This table collects calculated change in volume per atom, substitution energy and distance to the site's neighbours for 17 phosphorus-doped crystals. All values come from PET-OMat-S calculations carried out in UPET.

| crystal | crystal structure | defect | change in volume (%) | substitution energy (eV) | mean distance to neighbours (Å) |
|---|---|---|---|---|---|
| GeSn | P3m1 | P-doped, cell of 24 atoms | -0.273 | 0.36 | 2.598 |
| Si2GeSn | P3m1 | P-doped, cell of 36 atoms | -0.593 | -0.29 | 2.512 |
| Cd3Se2S | Cm | P-doped, cell of 36 atoms | 0.126 | 1.65 | 2.505 |
| Si3Ge12Sn | Pm | P-doped, cell of 32 atoms | -0.635 | -0.21 | 2.485 |
| Si3Ge5 | R3m | P-doped, cell of 32 atoms | 0.016 | 0.21 | 2.453 |
| SiGe2 | Imm2 | P-doped, cell of 30 atoms | -0.037 | 0.15 | 2.436 |
| Al4SbAs3 | P-43m | P-doped, cell of 32 atoms | -2.465 | -1.16 | 2.401 |
| TaNO | P2_1/c | P-doped, cell of 48 atoms | 2.355 | 4.45 | 2.386 |
| Si15Ge | Amm2 | P-doped, cell of 32 atoms | -0.637 | 0.11 | 2.364 |
| GaInN2 | Cm | P-doped, cell of 36 atoms | 3.363 | 1.25 | 2.340 |
| HfTi7N4 | Amm2 | P-doped, cell of 24 atoms | 4.583 | 2.49 | 2.309 |
| ZnCu2GeSe4 | I-42m | P-doped, cell of 32 atoms | -1.118 | 0.62 | 2.279 |
| Si3C | P-4m2 | P-doped, +1.2% biaxial strain in the (001) plane, cell of 32 atoms | -0.881 | -0.78 | 2.266 |
| Si4GeC3 | P-43m | P-doped, cell of 32 atoms | -1.472 | -2.02 | 2.183 |
| SiC | Imm2 | P-doped, +2.25% biaxial strain in the (110) plane, cell of 32 atoms | 1.394 | 0.96 | 2.178 |
| LaB4C2 | Amm2 | P-doped, cell of 28 atoms | 4.537 | 1.36 | 1.974 |
| TiSi4C5 | R3m | P-doped, cell of 40 atoms | -0.565 | 0.48 | 1.854 |

As a rule, though not without exceptions, the crystals whose substitution energy is higher also have the larger change in volume per atom. Compared with P-doped Si2GeSn, P-doped ZnCu2GeSe4 has the higher substitution energy (0.62 eV against -0.29 eV) and yet the smaller change in volume per atom (-1.118 % against -0.593 %). The substitution energy ranges from -2.02 eV for P-doped Si4GeC3 to 4.45 eV for P-doped TaNO. Only neutral defects are treated, and the energies refer to atoms exchanged with the pure elements.